Collected here are the band gap and electron affinity of 9 films that contain germanium, as obtained from optB88-vdW calculations in SIESTA. The crystal structures had been relaxed beforehand with PBEsol.

| crystal | crystal structure | film | band gap (eV) | electron affinity (eV) |
|---|---|---|---|---|
| Si2GeC(11-20) | P3m1 | 7.0 Å | 0.338 | 4.418 |
| HfGeO4(100) | Cmmm | 6.5 Å | 1.642 | 6.512 |
| ZrGeO4(001) | I4_1/a | 10.5 Å | 3.786 | 3.843 |
| GeTe(11-20) | R3m | 6.2 Å | 0.534 | 4.279 |
| Si2GeN4(010) | P2_1/m | 5.9 Å | 1.554 | 4.732 |
| SiGeO4(010) | Cmmm | 12.3 Å | 2.203 | 5.793 |
| GeSnO4(100) | P-42_1m | 9.2 Å | 1.516 | 6.603 |
| Si2Ge2SnC(100) | Imm2 | 3.6 Å | 0.913 | 3.949 |
| Sc2GeTe2Se2(100) | Imm2 | 5.6 Å | 0.635 | 4.062 |

With 6.603 eV, GeSnO4(100) shows the largest electron affinity of the set, whereas ZrGeO4(001), at 3.843 eV, shows the smallest electron affinity. Judging from these values, band gap and electron affinity are not related in any evident manner. A mean electron affinity of 5.688 eV is found for the 4 crystals that contain oxygen, compared with 4.288 eV for the others.